Table of surface energy and mean nearest-neighbour distance for films that contain tantalum

The table below covers 14 films that contain tantalum. For each one it gives the surface energy and mean nearest-neighbour distance as I computed them with SevenNet-0 in SevenNet.

| crystal | crystal structure | film | surface energy (J/m²) | mean nearest-neighbour distance (Å) |
|---|---|---|---|---|
| TaV(100) | P2_1/m | 5.5 Å | 3.06 | 2.597 |
| Ta5NbC6(010) | C2/m | 4.8 Å | 2.91 | 2.187 |
| Ta2Si(101) | I4/mcm | 7.9 Å | 2.47 | 2.579 |
| Ta6Nb(10-10) | R-3 | 10.6 Å | 2.43 | 2.762 |
| TaNb(010) | Cmmm | 18.6 Å | 2.35 | 2.822 |
| TaNbC2(11-20) | P-6m2 | 5.5 Å | 2.02 | 2.072 |
| Zr2TaGe2(101) | P4/mbm | 9.9 Å | 1.98 | 2.667 |
| TaNi3(100) | Pmmn | 4.2 Å | 1.77 | 2.463 |
| Ta2WSi6(001) | C222 | 6.5 Å | 1.68 | 2.578 |
| TaN(10-11) | P-62m | 7.3 Å | 1.48 | 2.046 |
| NaTaN2(11-20) | R-3m | 6.2 Å | 1.27 | 2.080 |
| Ta4N5(001) | I4/m | 6.4 Å | 1.25 | 2.096 |
| LaTaO4(010) | Cmc2_1 | 22.5 Å | 0.73 | 2.035 |
| Ta2O5(110) | Cmmm | 11.1 Å | 0.58 | 1.918 |

The mean nearest-neighbour distance and the surface energy follow each other fairly well: a larger mean nearest-neighbour distance mostly means a higher surface energy, with some exceptions. It doesn't hold for every pair. For Zr2TaGe2(101) I get a mean nearest-neighbour distance of 2.667 Å and a surface energy of 1.98 J/m², for Ta5NbC6(010) a mean nearest-neighbour distance of 2.187 Å and a surface energy of 2.91 J/m², so Zr2TaGe2(101) has the larger mean nearest-neighbour distance but its surface energy is lower. I get a mean surface energy of 2.43 J/m² for the 4 crystals that contain niobium and 1.63 J/m² for all others. TaV(100) and Ta2WSi6(001) have nearly the same mean nearest-neighbour distance (2.597 Å and 2.578 Å), but their surface energy differs clearly: 3.06 J/m² against 1.68 J/m².